**Results for point defects in crystals that contain nitrogen, maximum gap near the Fermi level and change in volume per atom**

Below are the maximum gap near the Fermi level and change in volume per atom for 10 point defects in crystals that contain nitrogen, calculated with r2SCAN+rVV10 as implemented in the unnamed plane-wave code.

```
crystal,crystal structure,defect,max. gap near the Fermi level (eV),change in volume (%)
SiC2N4,Pn-3m,"Ge-doped, cell of 56 atoms",3.0,-5.559
HgCN2,P2_1/c,"Cd-doped, cell of 32 atoms",2.1,-2.108
Si3N4,P6_3/m,"O-doped, cell of 42 atoms",4.7,0.351
AlGa7N8,P3m1,3.57% Mg,2.5,0.365
BN,P-6m2,5.56% C,3.1,0.754
AlGa2In3N6,P3m1,"Cd-doped, cell of 36 atoms",0.5,1.879
PdN2O6,P2_1/c,"Si-doped, cell of 36 atoms",0.8,2.254
Y2C3N6,C2/m,"Se-doped, cell of 33 atoms",1.1,5.027
MnCN2,R-3m,"Ge-doped, cell of 32 atoms",0.7,5.041
Si2N2O,Cmc2_1,25% Ru,1.1,6.587
```

Looking at the change in volume per atom, the extremes are Si2N2O with 25% Ru at 6.587 % and Ge-doped SiC2N4 at -5.559 %. As a rough rule in this table, the maximum gap near the Fermi level is smaller for crystals whose change in volume per atom is larger, although not every pair follows it. This does not hold for Si2N2O with 25% Ru and Cd-doped AlGa2In3N6: the change in volume per atom of Si2N2O with 25% Ru is larger (6.587 % compared with 1.879 %), but its maximum gap near the Fermi level is larger, 1.1 eV against 0.5 eV.